Computed values of maximum zone-centre phonon frequency without LO shift and shear modulus for crystals of space group P6_3/mmc

The table below lists the maximum zone-centre phonon frequency without LO shift and shear modulus of 8 crystals of space group P6_3/mmc, all of which were calculated with r2SCAN in VASP.

| crystal | max. phonon at Γ, no LO shift (cm⁻¹) | shear modulus (GPa) |
|---|---|---|
| CsHgSb | 116.6 | 13 |
| KHgSb | 127.1 | 15 |
| Rh | 244.8 | 143 |
| Cu | 253.7 | 54 |
| YN | 440.3 | 55 |
| TiN | 638.6 | 106 |
| MoN2 | 1127.5 | 217 |
| C | 1330.0 | 552 |

There is a tendency in the table for a higher shear modulus to go together with a higher maximum zone-centre phonon frequency without LO shift, even if not every crystal fits it. Rh does not follow this trend, however: its shear modulus is higher than that of YN (143 GPa against 55 GPa), yet its maximum zone-centre phonon frequency without LO shift, 244.8 cm⁻¹, is lower than the 440.3 cm⁻¹ of YN. Of all the crystals in the table, C has the highest shear modulus at 552 GPa, while CsHgSb has the lowest shear modulus at 13 GPa.